## Work function and surface energy calculated for films that contain titanium

Listed below are 7 films that contain titanium together with their work function and surface energy. Each value comes from a calculation with r2SCAN in VASP 6.6.1.

\begin{tabular}{lrrrr}
\hline
crystal & crystal structure & film & work function (eV) & surface energy (J/m²) \\
\hline
TiRuO4(010) & Cmmm & 6.6 Å & 5.7 & 0.7 \\
Ti3CN2(001) & I4/mmm & 12.7 Å & 2.9 & 1.3 \\
TiH2(111) & fluorite & 15.2 Å & 4.1 & 1.3 \\
TiPdGe(10-10) & P-62m & 18.9 Å & 4.4 & 1.7 \\
TiMoSi2(100) & Pmn2\_1 & 7.9 Å & 4.3 & 2.0 \\
Ti3Al2Mo(10-10) & P-3m1 & 7.7 Å & 4.0 & 2.4 \\
TiSi(001) & Pnma & 5.0 Å & 4.3 & 2.5 \\
\hline
\end{tabular}

Knowing the surface energy of a crystal in this table says little about its work function. At the upper end of the surface energy values is TiSi(001), with 2.5 J/m². At the lower end is TiRuO4(010), with 0.7 J/m².